Results for crystals that contain barium: band gap, shear modulus, formation energy and Poisson's ratio

We calculated the band gap, shear modulus, formation energy and Poisson's ratio of 9 crystals that contain barium with PBEsol as implemented in Quantum ESPRESSO, and the values are collected in the table.

```
crystal           structure  band gap (eV)  shear modulus (GPa)  formation energy (eV/atom)  Poisson's ratio
BaSr2Al3Si3H3            R3          0.496                 42.2                       -0.48             0.19
BaGe2PbO6             Fm-3m          0.000                114.0                       -1.82             0.22
Ba3Zn2Cd              P-3m1          0.000                 16.0                       -0.18             0.23
BaCa2Sb2              P-3m1          1.107                 17.6                       -1.07             0.27
Ba2SrHg3              P-3m1          0.000                 16.3                       -0.57             0.27
BaSrSn         half-Heusler          0.239                 11.8                       -0.59             0.29
Ba2TaSnO6             Fm-3m          0.000                 65.7                       -2.63             0.30
Ba2HF3                  R3m          4.033                 24.4                       -3.04             0.30
BaSr2Cl6                P-6          4.419                 17.8                       -2.59             0.31
```

Among these crystals, the Poisson's ratio reached its maximum of 0.31 for BaSr2Cl6 and its minimum of 0.19 for BaSr2Al3Si3H3. A tendency was seen for the formation energy to be lower in crystals with a higher Poisson's ratio. For Ba2SrHg3 and BaGe2PbO6, the relation was reversed: Ba2SrHg3 had the higher Poisson's ratio (0.27, compared with 0.22), yet its formation energy (-0.57 eV/atom) was higher than that of BaGe2PbO6 (-1.82 eV/atom). Band gaps calculated with PBEsol are usually smaller than measured ones.